Computed density, volume per atom and maximum zone-centre phonon frequency without LO shift of crystals of two elements

Here are 19 crystals of two elements with their density, volume per atom and maximum zone-centre phonon frequency without LO shift, calculated with HSE06+D3(BJ) using the unnamed code. Unlike the other columns, the mean atomic mass is simply worked out from the formula.

| crystal | density (g/cm³) | mean atomic mass (u) | volume per atom (Å³) | max. phonon at Γ, no LO shift (cm⁻¹) |
|---|---|---|---|---|
| HgSe (P3_221) | 9.32 | 139.78 | 24.904 | 225.8 |
| In2Se3 (Cmc2_1) | 5.96 | 93.31 | 25.995 | 248.3 |
| GaSe (C2/m) | 5.24 | 74.35 | 23.558 | 321.2 |
| TaO2 (CdI2 type) | 9.78 | 70.98 | 12.057 | 636.4 |
| HfO2 (CdI2 type) | 8.59 | 70.16 | 13.566 | 577.5 |
| SnS2 (R-3m) | 4.65 | 60.94 | 21.784 | 377.1 |
| SnS2 (P6_3/mmc) | 4.70 | 60.94 | 21.551 | 387.3 |
| In2O3 (Cmc2_1) | 7.61 | 55.53 | 12.113 | 664.8 |
| TeO2 (Aea2) | 6.41 | 53.20 | 13.791 | 663.7 |
| GaS (C2/m) | 4.04 | 50.89 | 20.898 | 387.3 |
| SnO2 (CdI2 type) | 6.43 | 50.24 | 12.967 | 541.4 |
| ZrS3 (P2_1/m) | 3.94 | 46.85 | 19.755 | 555.1 |
| GeO2 (CdI2 type) | 5.45 | 34.88 | 10.632 | 640.0 |
| NiO2 (CdI2 type) | 5.18 | 30.23 | 9.684 | 721.5 |
| V2O5 (P2_1/m) | 3.88 | 25.98 | 11.127 | 1160.1 |
| SO2 (Aea2) | 1.96 | 21.35 | 18.112 | 1376.7 |
| SiO2 (CdI2 type) | 3.64 | 20.03 | 9.129 | 878.8 |
| C5F4 (P2_1/c) | 1.96 | 15.12 | 12.787 | 1724.4 |
| HC2 (P2_1/c) | 1.46 | 8.34 | 9.492 | 3225.9 |

Where the mean atomic mass is higher, the maximum zone-centre phonon frequency without LO shift tends to be lower. Compare TaO2 with GaS. The mean atomic mass of TaO2 is higher (70.98 u against 50.89 u), and still its maximum zone-centre phonon frequency without LO shift of 636.4 cm⁻¹ is higher than that of GaS, which is 387.3 cm⁻¹. Looking at maximum zone-centre phonon frequency without LO shift, HC2 comes out highest at 3225.9 cm⁻¹ and HgSe lowest at 225.8 cm⁻¹. In the series SiO2 878.8 cm⁻¹, GeO2 640.0 cm⁻¹, SnO2 541.4 cm⁻¹, only one element changes, moving down its group, and the maximum zone-centre phonon frequency without LO shift goes down every time.